### Density of states near the Fermi level and maximum atomic spin moment of crystals that contain vanadium

For 7 crystals that contain vanadium, the density of states near the Fermi level and maximum atomic spin moment were calculated with LDA in FLEUR MaX-R8.1 and are given in the table. Structure relaxation had been done separately with PBEsol. Unlike the other columns, the mean atomic mass is not calculated but taken from the formula.

| crystal | structure | DOS within 0.2 eV of the Fermi level (states/eV per atom) | max. spin moment of an atom (μB) | mean atomic mass (u) |
|---|---|---|---|---|
| Li4VH4 | I4/m | 0.11 | 2.205 | 9.19 |
| TiVO4 | Cmmm | 0.50 | 0.756 | 27.13 |
| NbVO4 | Cmmm | 0.61 | 1.281 | 34.64 |
| Zr2VN3 | Immm | 0.58 | 0.002 | 45.90 |
| VNiSi | half-Heusler | 1.42 | 0.562 | 45.91 |
| TiVFe2 | P4/mmm | 1.07 | 0.356 | 52.62 |
| VSe2 | rutile | 0.92 | 0.000 | 69.63 |

The largest maximum atomic spin moment in the table belongs to Li4VH4, at 2.205 μB, and the smallest to VSe2, at 0.000 μB. As a tendency, the mean atomic mass and the maximum atomic spin moment move in opposite directions. The tendency does not hold for NbVO4 and TiVO4. Although NbVO4 has a higher mean atomic mass, 34.64 u against 27.13 u, its maximum atomic spin moment of 1.281 μB is larger than the 0.756 μB of TiVO4.